## Properties of crystals that contain nickel: maximum atomic spin moments

Listed here are 15 crystals that contain nickel with their maximum atomic spin moments. The values were calculated with r2SCAN, using VASP 6.6.1. Structural relaxation had been carried out earlier with PBEsol. The mean atomic mass is not a calculated result but follows directly from the formula.

| crystal | mean atomic mass (u) | max. spin moment of an atom (μB) |
|---|---|---|
| MnNi2Pd3Ge3 (Amm2) | 78.8 | 3.9 |
| MnNi7 (Cmmm) | 58.2 | 3.5 |
| Mn3Co2Ni7 (Pmmm) | 57.8 | 3.5 |
| MnFe2Ni3 (Pmmm) | 57.1 | 3.4 |
| FeNi5Pt2 (P4/mmm) | 92.4 | 3.2 |
| Fe3Co4Ni4Pt (Pmm2) | 69.4 | 3.1 |
| Fe2CoNi5 (Pmmm) | 58.0 | 3.1 |
| FeNi (Pmm2) | 57.3 | 2.9 |
| FeCoNiCu (Pmn2_1) | 59.3 | 2.9 |
| FeNiB (Fmmm) | 41.8 | 2.3 |
| Co2NiIr (P-6m2) | 92.2 | 2.0 |
| Co3Ni2Cu3 (P2/m) | 60.6 | 2.0 |
| AlCo2Ni (P2_1/m) | 50.9 | 1.7 |
| Ni2PdPt (C2/m) | 104.7 | 0.9 |
| Ni3Ag2 (R-3m) | 78.4 | 0.8 |

At one end of the range stands MnNi2Pd3Ge3, with a maximum atomic spin moment of 3.9 μB. At the other stands Ni3Ag2, with 0.8 μB. The values give no sign of a systematic link between the maximum atomic spin moment and the mean atomic mass.